## Computed formation energy, maximum zone-centre phonon frequency without LO shift and minimum optical phonon frequency of crystals of space group P-3m1

Using SevenNet-0 in SevenNet, we calculated the formation energy, maximum zone-centre phonon frequency without LO shift and minimum optical phonon frequency of 8 crystals of space group P-3m1, which the table below summarizes.

```
crystal	formation energy (eV/atom)	max. phonon at Γ, no LO shift (cm⁻¹)	min. optical phonon at Γ (cm⁻¹)
Nb4CN3	-0.824	599.1	75.48
Mg2ZnS3	-1.108	314.6	78.12
Ag3HBr2	-0.063	368.7	-486.57
Ba3SrBi2O9	-2.013	636.4	-113.74
K5LiF6	-2.673	394.9	-207.58
ZrMoN2	-0.890	606.0	96.38
Gd2O3	-3.470	452.6	93.85
Sc3C2F	-1.420	633.6	-89.36
```

The maximum zone-centre phonon frequency without LO shift spans from 314.6 cm⁻¹ for Mg2ZnS3 to 636.4 cm⁻¹ for Ba3SrBi2O9. Across these crystals, the maximum zone-centre phonon frequency without LO shift does not follow the formation energy in any clear way. Where the table lists a negative phonon frequency, the frequency is imaginary, and the structure is unstable in the form considered.